In this example, VASP 6.6.1 and AM05 were used to calculate the minimum direct gap and mean nearest-neighbour distance for 6 crystals of space group Pmm2 that contain germanium, and the results are collected in the table below.

| crystal | minimum direct gap (eV) | mean nearest-neighbour distance (Å) |
|---|---|---|
| Si5Ge3 | 0.458 | 2.38 |
| BaZr2GeO6 | 3.360 | 2.12 |
| SiGe7 | 0.253 | 2.44 |
| ZrHf2GeO8 | 1.151 | 2.00 |
| Si7Ge | 0.590 | 2.36 |
| ZrGeSn2O8 | 0.863 | 1.99 |

As a general pattern, the minimum direct gap tends to be smaller where the mean nearest-neighbour distance is larger. Some crystals may not follow it. Not every pair follows it. Compare BaZr2GeO6 and ZrGeSn2O8: the mean nearest-neighbour distance of BaZr2GeO6 is 2.12 Å, that of ZrGeSn2O8 is 1.99 Å, but for the minimum direct gap we find 3.360 eV for BaZr2GeO6 and 0.863 eV for ZrGeSn2O8, so the minimum direct gap of BaZr2GeO6 is larger.